For 10 crystals of three elements we compute the formation energy and effective hole mass with PBE, using Quantum ESPRESSO, and collect the results in the table below. The formula of each crystal fixes its mean atomic mass, so this column is not a computed result.

| crystal | structure | formation energy (eV/atom) | hole mass (mₑ) | mean atomic mass (u) |
|---|---|---|---|---|
| Sc2Zn2O5 | P6_3/mmc | -2.510 | 0.9 | 33 |
| ZrGeO4 | P2_1/c | -2.393 | 2.0 | 38 |
| Si3SnO8 | Imm2 | -2.241 | 1.4 | 28 |
| RbTlF4 | P4/mbm | -2.137 | 1.3 | 61 |
| Na3Ag2F5 | Immm | -2.023 | 2.0 | 38 |
| Sc5Al2N7 | R-3m | -1.660 | 0.4 | 27 |
| GaBiO3 | R32 | -1.328 | 1.2 | 65 |
| Al7As5P2 | R3m | -0.524 | 0.3 | 45 |
| ZnCdTe2 | R3m | -0.436 | 0.2 | 108 |
| SiSn3C4 | P-43m | 0.568 | 0.5 | 54 |

SiSn3C4 shows the highest formation energy in the table (0.568 eV/atom), while Sc2Zn2O5 shows the lowest (-2.510 eV/atom). The formation energy and the effective hole mass largely run against each other: where the formation energy is higher, the effective hole mass is usually smaller. Compare Na3Ag2F5 with Sc2Zn2O5. The formation energy of Na3Ag2F5 is higher (-2.023 eV/atom against -2.510 eV/atom), while its effective hole mass is larger (2.0 mₑ against 0.9 mₑ). A comparison of SiSn3C4 with Al7As5P2 gives one more exception. The formation energy is higher for SiSn3C4 (0.568 eV/atom) than for Al7As5P2 (-0.524 eV/atom), but the effective hole mass is larger for SiSn3C4 (0.5 mₑ) than for Al7As5P2 (0.3 mₑ). The 4 crystals that contain oxygen have a mean formation energy of -2.118 eV/atom, the others one of -1.035 eV/atom.